Calculated maximum shift of a host atom and outward shift of the neighbours of antimony vacancies

Below are r2SCAN values of maximum shift of a host atom and outward shift of the neighbours for 13 antimony vacancies, all calculated with the unnamed code.

```
crystal	crystal structure	defect	max. shift of a host atom (Å)	mean outward shift of neighbours (Å)
In3Sb2As	Imm2	Sb vacancy, cell of 29 atoms	0.72	-0.159
SrPtSb	P-6m2	Sb vacancy, +0.75% biaxial strain in the (0001) plane, cell of 23 atoms	0.18	0.176
ThSbSe	P4/nmm	Sb vacancy, cell of 23 atoms	0.20	-0.082
Pa3Sb4	I-43d	Sb vacancy, cell of 27 atoms	0.34	0.036
Al2Ga2In3Sb7	R3m	Sb vacancy (site 5 of 7), cell of 41 atoms	0.59	-0.385
Ga3InSb4	Amm2	Sb vacancy (next to 4 Ga), cell of 31 atoms	0.56	-0.040
GaSb	zinc blende	Sb vacancy, cell of 31 atoms	0.65	-0.155
In5Sb2AsP2	R3m	Sb vacancy (site 1 of 2), cell of 29 atoms	0.61	-0.338
Cu3SbSe4	Pmn2_1	Sb vacancy, cell of 31 atoms	0.13	-0.092
AlGa3Sb2P2	Cm	Sb vacancy (next to 2 Al and 2 Ga), cell of 31 atoms	0.67	-0.207
ScNiSb	half-Heusler	Sb vacancy, cell of 47 atoms	0.13	0.130
GaInSb2	C2	Sb vacancy (next to 2 Ga and 2 In), cell of 35 atoms	1.13	-0.315
ThSbTe	P4/nmm	Sb vacancy, cell of 23 atoms	0.22	-0.091
```

Grouping the crystals by whether they contain indium gives a mean maximum shift of a host atom of 0.72 Å for the 5 that do and 0.32 Å for the others. The outward shift of the neighbours is usually smaller where the maximum shift of a host atom is larger. Exceptions exist. One is the Sb vacancy in In3Sb2As, whose maximum shift of a host atom of 0.72 Å is larger than the 0.59 Å of the Sb vacancy in Al2Ga2In3Sb7, while its outward shift of the neighbours of −0.159 Å is larger than the −0.385 Å of the Sb vacancy in Al2Ga2In3Sb7.